### Computed change in volume per atom and maximum gap near the Fermi level for antimony-doped crystals

In the unnamed code, with r2SCAN, the change in volume per atom and maximum gap near the Fermi level were calculated for 10 antimony-doped crystals, and the table reports the results.

```
crystal      crystal structure                      defect  change in volume (%)  max. gap near the Fermi level (eV)
Mg2ZnSe2S               Cmc2_1  Sb-doped, cell of 48 atoms                   1.2                                 1.7
CdPbSeS                    R3m  Sb-doped, cell of 28 atoms                  -0.4                                 1.3
MgCd2Se3                Cmc2_1  Sb-doped, cell of 24 atoms                   2.6                                 0.4
In4CuAg3Te8                P-4  Sb-doped, cell of 32 atoms                  -0.3                                 0.4
MgPb5Se4S2                C2/m  Sb-doped, cell of 48 atoms                  -0.5                                 1.0
AlAgHg2S4                I-42m  Sb-doped, cell of 32 atoms                   2.2                                 1.0
Si                        Cmcm  Sb-doped, cell of 36 atoms                   1.4                                 0.5
K2PtCl4                 P4/mmm  Sb-doped, cell of 28 atoms                   2.0                                 1.2
SrAgBiSe3               P2_1/m  Sb-doped, cell of 24 atoms                  -0.7                                 1.1
Li3Bi                    Fm-3m  Sb-doped, cell of 32 atoms                  -0.9                                 0.8
```

On average, the maximum gap near the Fermi level is 1.2 eV for the 4 crystals that contain sulfur and 0.7 eV for the rest. The maximum gap near the Fermi level gives no clear indication of the change in volume per atom here.